## Crystals of space group P312: elastic constant C13, lattice parameter a and minimum optical phonon frequency

This brief covers 6 crystals of space group P312. Their elastic constant C13, lattice parameter a and minimum optical phonon frequency, as listed in the table, were calculated with PET-OMAD-S in UPET 0.3.1.

```
crystal,C13 (GPa),a (Å),min. optical phonon at Γ (cm⁻¹)
V6BiN2,147,5.542,-95.3
V6SbN2,152,5.503,-116.2
Ta6CN2,189,5.297,103.1
V6AsN2,181,5.271,-70.1
V6PN2,171,5.133,138.9
TaAl7Rh3W,93,4.859,76.9
```

In terms of lattice parameter a, V6BiN2 (5.542 Å) and TaAl7Rh3W (4.859 Å) mark the two ends of the range. A larger lattice parameter a is, for the most part, accompanied by a lower minimum optical phonon frequency.

V6BiN2 and V6SbN2 run against this tendency. The lattice parameter a of V6BiN2 is larger (5.542 Å against 5.503 Å), yet its minimum optical phonon frequency is higher (−95.3 cm⁻¹ against −116.2 cm⁻¹). Along V6PN2 5.133 Å, V6AsN2 5.271 Å, V6SbN2 5.503 Å, V6BiN2 5.542 Å, the lattice parameter a rises consistently as the varying element descends its group. A negative number among the phonon frequencies below stands for an imaginary frequency, which marks the structure as unstable in its present form.